# How point defects in crystals that contain gallium differ in maximum shift of a host atom, defect formation energy and outward shift of the neighbours

The table below lists the maximum shift of a host atom, defect formation energy and outward shift of the neighbours of 9 point defects in crystals that contain gallium, all calculated with MACE-MPA-0 in MACE.

| crystal | crystal structure | defect | max. shift of a host atom (Å) | defect formation energy (eV) | mean outward shift of neighbours (Å) |
|---|---|---|---|---|---|
| Ga3Sb2As | P3m1 | As-on-Sb antisite (site 1 of 2), +3% biaxial strain in the (0001) plane, cell of 24 atoms | 0.16 | -0.280 | -0.1 |
| GaInP2 | Pm | Ga vacancy (site 3 of 3), cell of 23 atoms | 0.19 | 2.888 | -0.1 |
| Hf6Ga2Fe | P-62m | Ga-on-Hf antisite (13-fold site), cell of 27 atoms | 0.10 | 0.615 | 0.0 |
| ScGaCu2O4 | P-3m1 | O vacancy (next to 1 Cu), cell of 31 atoms | 0.24 | 5.712 | -0.2 |
| Ga2SeS | – | Ga vacancy (next to 1 Ga, 2 S and 1 Se), sheet, cell of 35 atoms | 1.27 | 2.178 | -0.3 |
| Ga2In2AsP3 | Pmm2 | In-on-As antisite, cell of 32 atoms | 0.16 | 1.647 | 0.1 |
| Al3GaO6 | R-3 | O vacancy, cell of 39 atoms | 0.68 | 6.387 | 0.0 |
| Ga3In4As7 | C2 | Ga-on-As antisite (next to 1 Ga and 3 In), cell of 28 atoms | 0.07 | 1.104 | 0.0 |
| GaAlN2 | R-3m | N vacancy, cell of 27 atoms | 0.70 | 3.294 | 0.0 |

Looking at maximum shift of a host atom alone, the Ga vacancy in Ga2SeS leads with 1.27 Å, and the Ga-on-As antisite in Ga3In4As7 trails with 0.07 Å. As a rule, defect formation energy and maximum shift of a host atom rise together in this table. The O vacancy in ScGaCu2O4 and the Ga vacancy in Ga2SeS go against this tendency. The O vacancy in ScGaCu2O4 has the higher defect formation energy (5.712 eV against 2.178 eV), yet its maximum shift of a host atom is smaller than that of the Ga vacancy in Ga2SeS: 0.24 Å compared with 1.27 Å. The comparison of the Ga-on-As antisite in Ga3In4As7 with the As-on-Sb antisite in Ga3Sb2As runs against the trend as well. Although the Ga-on-As antisite in Ga3In4As7 has the higher defect formation energy (1.104 eV versus -0.280 eV), the maximum shift of a host atom of the Ga-on-As antisite in Ga3In4As7, at 0.07 Å, is smaller than the 0.16 Å found for the As-on-Sb antisite in Ga3Sb2As. Split the table in two. The 3 crystals that contain arsenic average 0.13 Å in maximum shift of a host atom, the remainder 0.53 Å.

Each defect is neutral, and its energy assumes that atoms are exchanged with the pure elements.